## Computed density, volume per atom, formation energy and density of states near the Fermi level, crystals that contain bismuth

This table holds density, volume per atom, formation energy and density of states near the Fermi level of 7 crystals that contain bismuth, each computed with LDA using Quantum ESPRESSO.

```
crystal,density (g/cm³),volume per atom (Å³),formation energy (eV/atom),DOS within 0.2 eV of the Fermi level (states/eV per atom)
Sr2TaBiO6 (P4/mmm),7.5,14.607,-2.623,0.11
Tl2BiSb (P-4m2),8.3,37.124,0.201,0.18
In4Bi3P (Amm2),8.8,26.467,0.044,0.41
HgBi3 (Cu3Au type),12.3,27.939,0.100,0.63
Au2BiSb (P4/mmm),13.4,22.417,0.044,0.49
Ca2TaBiO6 (P4/mmm),6.6,14.265,-2.449,0.12
GaIn3Bi4 (P-43m),7.4,35.091,0.053,0.10
```

HgBi3 has the highest density of states near the Fermi level (0.63 states/eV per atom), GaIn3Bi4 the lowest (0.10 states/eV per atom). In most cases a higher density comes with a higher density of states near the Fermi level. Sr2TaBiO6 and Ca2TaBiO6 run against this: Sr2TaBiO6 has the higher density (7.5 g/cm³ against 6.6 g/cm³), yet its density of states near the Fermi level is lower, 0.11 states/eV per atom against 0.12 states/eV per atom.